Crystals that contain nitrogen: Poisson's ratio, entropy at 298 K and Grüneisen parameter

For this exercise I calculated the Poisson's ratio, entropy at 298 K and Grüneisen parameter of 11 crystals that contain nitrogen with PBEsol, running VASP, and collected the results in the table below.

```
crystal   structure  Poisson's ratio  entropy at 298 K (J/(K·mol of atoms))  Grüneisen parameter at 300 K
Al6AsN5        P31m             0.26                                  13.66                         0.811
Zr2HfN3      I4/mmm             0.25                                  20.02                         1.730
Sr2BrN         R-3m             0.25                                  35.56                         1.536
ScInN2         P3m1             0.35                                  20.17                         0.592
Ga3AlN4          Cm             0.26                                  15.00                         0.787
ZrHf2C2N       I4mm             0.20                                  19.55                         1.643
GaInN2         P3m1             0.30                                  20.14                         0.835
ScGa3N4          Cm             0.31                                  17.16                         0.753
Al3BN4        P-43m             0.24                                   8.94                         0.919
ScInN2        P-4m2             0.36                                  20.14                         0.635
Al6PN5         P31m             0.26                                  12.57                         0.765
```

Crystals with a larger Grüneisen parameter mostly have a lower Poisson's ratio. There are exceptions, such as GaInN2 and Ga3AlN4: GaInN2 has the larger Grüneisen parameter (0.835 against 0.787), yet its Poisson's ratio is higher (0.30 against 0.26).